## Crystals of two elements: minimum optical phonon frequency and mean nearest-neighbour distance

Given: the minimum optical phonon frequency and mean nearest-neighbour distance of 9 crystals of two elements, as calculated with PBEsol in Quantum ESPRESSO 7.5.

```json
[
  {"crystal": "ZnF2 (P6_222)", "min. optical phonon at Γ (cm⁻¹)": -48, "mean nearest-neighbour distance (Å)": 1.89},
  {"crystal": "TiB2 (P6/mmm)", "min. optical phonon at Γ (cm⁻¹)": 526, "mean nearest-neighbour distance (Å)": 1.95},
  {"crystal": "SiS2 (P6_222)", "min. optical phonon at Γ (cm⁻¹)": -58, "mean nearest-neighbour distance (Å)": 2.14},
  {"crystal": "InS (Pnnm)", "min. optical phonon at Γ (cm⁻¹)": 40, "mean nearest-neighbour distance (Å)": 2.51},
  {"crystal": "LiAl3 (Cu3Au type)", "min. optical phonon at Γ (cm⁻¹)": 214, "mean nearest-neighbour distance (Å)": 2.83},
  {"crystal": "MgAl3 (Cmmm)", "min. optical phonon at Γ (cm⁻¹)": 115, "mean nearest-neighbour distance (Å)": 2.90},
  {"crystal": "Na3Sb (Fm-3m)", "min. optical phonon at Γ (cm⁻¹)": 85, "mean nearest-neighbour distance (Å)": 3.22},
  {"crystal": "BaI2 (Pnma)", "min. optical phonon at Γ (cm⁻¹)": 24, "mean nearest-neighbour distance (Å)": 3.47},
  {"crystal": "CaLa (P4/mmm)", "min. optical phonon at Γ (cm⁻¹)": 104, "mean nearest-neighbour distance (Å)": 3.63}
]
```

Sorting by mean nearest-neighbour distance does not sort the crystals by minimum optical phonon frequency in any clear way. The highest minimum optical phonon frequency belongs to TiB2, at 526 cm⁻¹, and the lowest minimum optical phonon frequency to SiS2, at -58 cm⁻¹. Read each negative value in the table as an imaginary frequency. If one appears, the structure is not stable as given.